## Linear thermal expansion coefficient at 300 K, Grüneisen parameter and refractive index of crystals of three elements: calculated values

The table lists the calculated linear thermal expansion coefficient at 300 K, Grüneisen parameter and refractive index of 8 crystals of three elements, obtained at the PBEsol level with VASP.

| crystal | linear thermal expansion at 300 K (×10⁻⁶/K) | Grüneisen parameter at 300 K | long-wavelength refractive index |
|---|---|---|---|
| ZnBe3Te4 (P-43m) | 8 | 0.88 | 2.8 |
| KInSe2 (I4/mcm) | 27 | 1.28 | 2.5 |
| NaLuS2 (R-3m) | 17 | 1.39 | 2.3 |
| LiHF2 (R-3m) | 34 | 1.49 | 1.4 |
| Ca2PBr (R-3m) | 20 | 1.54 | 2.4 |
| CsRbF2 (P4/mmm) | 37 | 1.84 | 1.6 |
| Cs3Br2Cl (P-3m1) | 51 | 2.30 | 1.8 |
| PbClF (P4/nmm) | 28 | 2.42 | 2.2 |

Crystals with a higher refractive index mostly had a smaller linear thermal expansion coefficient at 300 K. One exception was KInSe2 compared with NaLuS2. Its refractive index was higher, at 2.5 versus 2.3, but its linear thermal expansion coefficient at 300 K, at 27 ×10⁻⁶/K, was larger than the 17 ×10⁻⁶/K of NaLuS2. For the 3 crystals that contain fluorine, the average refractive index was 1.7. The remaining crystals averaged 2.4.